Calculated with LDA in GPAW, the densities of states near the Fermi level of 10 crystals that contain oxygen are set out below. The structures used had previously been relaxed with PBE+D3(BJ). The column of mean atomic mass follows directly from each formula rather than from the calculations.

```
crystal    structure  mean atomic mass (u)  DOS within 0.2 eV of the Fermi level (states/eV per atom)
CdSn3O4         Amm2                 66.57                                                       0.07
Al2SnPbO6      P-3m1                 47.59                                                       0.11
AgPO2           P4mm                 42.71                                                       0.12
AlAgSeO         Pmm2                 57.46                                                       0.13
ZnCuSn2O4       P4mm                 53.79                                                       0.23
CuSn3O4         Pmm2                 60.46                                                       0.23
KYTiTaO6        P4mm                 45.28                                                       0.27
GaCuO2          P4mm                 41.32                                                       0.35
ScVSe2O2       P-6m2                 47.64                                                       0.69
IrWO4          P-6m2                 73.34                                                       0.94
```

The values of density of states near the Fermi level span the interval between CdSn3O4, with 0.07 states/eV per atom, and IrWO4, with 0.94 states/eV per atom. Within this set of crystals, the density of states near the Fermi level cannot be read off from the mean atomic mass.